# Calculated gap between filled and empty levels and maximum atomic spin moment of point defects in crystals that contain oxygen

In what follows, 8 point defects in crystals that contain oxygen are compared by their gap between filled and empty levels and maximum atomic spin moment, all calculated with mBJ in VASP 6.6.1. Structural relaxation preceded these calculations and was done with PBEsol.

```
crystal    crystal structure                                      defect  gap between filled and empty levels (eV)  max. spin moment of an atom (μB)
LuBO3                   R-3c                                    16.7% Cl                                     3.490                             0.333
SnSiO4                  Cmmm                  In-doped, cell of 24 atoms                                     0.000                             0.165
Li2ZrTeO6                 R3                Zr vacancy, cell of 39 atoms                                     0.000                             0.747
Zr2HfTiO8                 Pm  Zr vacancy (site 2 of 2), cell of 23 atoms                                     1.157                             0.757
Zr3GeO8                I-42m  Zr vacancy (4-fold site), cell of 23 atoms                                     2.665                             0.765
CdSnO3                  C2/m                                     16.7% N                                     0.218                             0.747
Si3PbO8                   C2            F interstitial, cell of 25 atoms                                     3.401                             0.683
SiO2                I4_1/amd                  Ag-doped, cell of 30 atoms                                     1.351                             0.390
```

Judging from this table, the maximum atomic spin moment says little about the gap between filled and empty levels. For the Zr vacancy in Zr2HfTiO8 and the Zr vacancy in Zr3GeO8, the maximum atomic spin moment is close (0.757 μB and 0.765 μB), whereas the gap between filled and empty levels is not (1.157 eV and 2.665 eV). With 0.765 μB, the Zr vacancy in Zr3GeO8 has the largest maximum atomic spin moment in the table, and In-doped SnSiO4 has the smallest, at 0.165 μB. Averaged over the 3 crystals that contain zirconium, the maximum atomic spin moment comes to 0.756 μB, while the others average 0.464 μB.